Listed below are 8 sheets that contain germanium together with their band gap, electron affinity and ionisation energy, as calculated with HSE03 using VASP. Before these calculations, all structures were relaxed with PBEsol.

```
crystal     band gap (eV)  electron affinity (eV)  ionisation energy (eV)
GeSnS4               1.62                   5.318                   6.941
GeSnSe3S             0.74                   5.519                   6.264
GeSnSe4              0.72                   5.409                   6.129
GeO                  3.01                   3.072                   6.084
SiGe10P12C           1.83                   4.213                   6.038
SiGe5P6              2.33                   3.657                   5.989
GeSnSb4S8            0.74                   4.935                   5.679
GeSnSb4Se8           0.58                   4.742                   5.324
```

Crystals with a larger electron affinity tend to have a smaller band gap. The trend does not hold for GeSnSe3S and GeSnSb4Se8. Although the electron affinity of GeSnSe3S is larger, at 5.519 eV compared with 4.742 eV, its band gap is larger: 0.74 eV against 0.58 eV. The electron affinity ranges from 3.072 eV for GeO to 5.519 eV for GeSnSe3S.